Calculations with VASP at the PBEsol level yielded the Poisson's ratio, minimum direct gap and elastic constant C33 reported below for 9 crystals that contain scandium.

```
crystal,Poisson's ratio,minimum direct gap (eV),C33 (GPa)
ScAuO2 (R-3m),0.37,1.819,386
Sc2AlGaN4 (P4/mmm),0.21,0.682,374
LiScS2 (R-3m),0.23,2.361,93
ScPb2SbO6 (P4/mmm),0.27,2.172,295
ScIn2N3 (P-3m1),0.26,1.181,354
NaScSe2 (R-3m),0.24,1.882,70
Sc2CuAgO4 (P-6m2),0.36,2.314,372
ScAsO4 (I4_1/amd),0.30,3.636,361
LaScInN3 (I4mm),0.29,0.290,185
```

The data do not reveal a clear dependence of the Poisson's ratio on the minimum direct gap. For the 3 crystals that contain nitrogen, the mean minimum direct gap amounts to 0.718 eV, whereas the other crystals have a mean of 2.364 eV.